### Change in volume per atom and substitution energy computed for aluminium-doped crystals

The table below gives the change in volume per atom and substitution energy of 8 aluminium-doped crystals. All values come from PBEsol calculations carried out in VASP.

```
crystal   crystal structure                      defect  change in volume (%)  substitution energy (eV)
Hg2SeS                 P3m1  Al-doped, cell of 36 atoms                -0.802                     -1.55
VO2                P4_2/mnm  Al-doped, cell of 24 atoms                -1.018                     -1.00
SiGeO4               C222_1  Al-doped, cell of 24 atoms                 3.563                     -0.98
CdHg5Te6                 P1  Al-doped, cell of 24 atoms                -2.176                     -0.08
Si7Sn                  Amm2  Al-doped, cell of 32 atoms                -1.137                      0.23
Si7Ge                   R3m  Al-doped, cell of 32 atoms                 0.486                      0.91
Nb5Si3               I4/mcm  Al-doped, cell of 32 atoms                 0.661                      1.06
YSc2N3                 Immm  Al-doped, cell of 30 atoms                -1.214                      2.54
```

The substitution energy spans a range from -1.55 eV for Al-doped Hg2SeS to 2.54 eV for Al-doped YSc2N3. The substitution energy does not follow the change in volume per atom in any evident way here.